Calculated values, PBEsol in GPAW: mean nearest-neighbour distances for 11 crystals of two elements, one row per crystal. The mean atomic mass is fixed by the formula, so it is not part of the calculated results.

| crystal | structure | mean nearest-neighbour distance (Å) | mean atomic mass (u) |
|---|---|---|---|
| InCu5 | P-6m2 | 2.54 | 72.1 |
| FeF2 | P4_2/mnm | 2.02 | 31.3 |
| Sn2N | I4_1/amd | 2.27 | 83.8 |
| NiW3 | Fm-3m | 2.66 | 152.6 |
| PdAs2 | C2/c | 2.43 | 85.4 |
| SrPb3 | Cu3Au type | 3.49 | 177.3 |
| AgPt | R-3m | 2.77 | 151.5 |
| ZnS3 | P-4m2 | 2.34 | 40.4 |
| MgMn | CsCl type | 2.76 | 39.6 |
| GeS2 | rutile | 2.35 | 45.6 |
| HfTi | Pmm2 | 2.79 | 113.2 |

The mean nearest-neighbour distance runs from 2.02 Å for FeF2 up to 3.49 Å for SrPb3. Crystals with a higher mean atomic mass mostly have a larger mean nearest-neighbour distance as well, though not in every case. One exception is Sn2N: its mean atomic mass is higher than that of MgMn (83.8 u against 39.6 u), yet its mean nearest-neighbour distance is smaller (2.27 Å against 2.76 Å).